### Table of maximum gap near the Fermi level and maximum atomic spin moment for point defects in crystals that contain oxygen

We calculated the maximum gap near the Fermi level and maximum atomic spin moment of 9 point defects in crystals that contain oxygen. The method was vdW-DF-C09, and the program was SIESTA 5.4.2. We did not relax the structures again. They had been relaxed with PBE before.

| crystal | crystal structure | defect | max. gap near the Fermi level (eV) | max. spin moment of an atom (μB) |
|---|---|---|---|---|
| ScAl2InO6 | R3 | W-doped, cell of 40 atoms | 3.12 | 2.2 |
| ScBO3 | R-3c | Ge-doped, cell of 40 atoms | 2.39 | 0.4 |
| Si2GeO6 | C2 | Ga-doped, cell of 36 atoms | 4.06 | 0.2 |
| GaInO3 | P6_3/mmc | Cd-doped, cell of 30 atoms | 1.01 | 0.1 |
| Zr2HfSiO8 | Cmmm | Nb-doped, cell of 48 atoms | 1.51 | 0.7 |
| Ni2SiO4 | spinel | Al-doped, cell of 28 atoms | 0.51 | 1.5 |
| MgH2SeO5 | C2/c | Mg-on-Se antisite, cell of 36 atoms | 2.13 | 0.9 |
| ScGaCu2O4 | P-3m1 | Cu vacancy, cell of 31 atoms | 1.24 | 0.1 |
| SiGeN2O | Cm | In-doped, cell of 30 atoms | 2.84 | 0.2 |

We see no clear link between the maximum atomic spin moment and the maximum gap near the Fermi level in these data.